Density of states near the Fermi level and Fermi velocity of crystals of two elements

For 12 crystals of two elements, the table reports the density of states near the Fermi level and Fermi velocity, computed at the LDA level in FLEUR MaX-R8.1. Prior to these calculations, all structures had been relaxed using r2SCAN. Unlike the other columns, the mean atomic mass is obtained from the formula alone.

```
crystal,structure,DOS within 0.2 eV of the Fermi level (states/eV per atom),mean Fermi velocity (×10⁵ m/s),mean atomic mass (u)
NbS,NiAs type,0.69,5.1,62.48
HfPd3,Cu3Au type,0.28,2.7,124.44
MnTe,zinc blende,0.73,1.7,91.27
CuAg3,I4/mmm,0.28,12.3,96.79
NbN,Cm,0.38,2.7,53.46
YSe,rock salt,0.52,8.1,83.94
FeCo3,Cu3Au type,1.33,2.6,58.16
V3Ag,Cu3Au type,1.69,2.4,65.17
HfIr3,Cu3Au type,0.70,5.0,188.79
Zn3Pt,P-6m2,0.37,7.5,97.81
Ti3Cu,Cu3Au type,1.72,1.6,51.79
RhW,P4/mmm,0.48,7.5,143.38
```

A higher density of states near the Fermi level goes, for most of the crystals, with a lower Fermi velocity. The tendency does not hold for YSe and HfPd3. Although the density of states near the Fermi level of YSe is higher (0.52 states/eV per atom compared with 0.28 states/eV per atom), its Fermi velocity, 8.1 ×10⁵ m/s, is higher than that of HfPd3, 2.7 ×10⁵ m/s.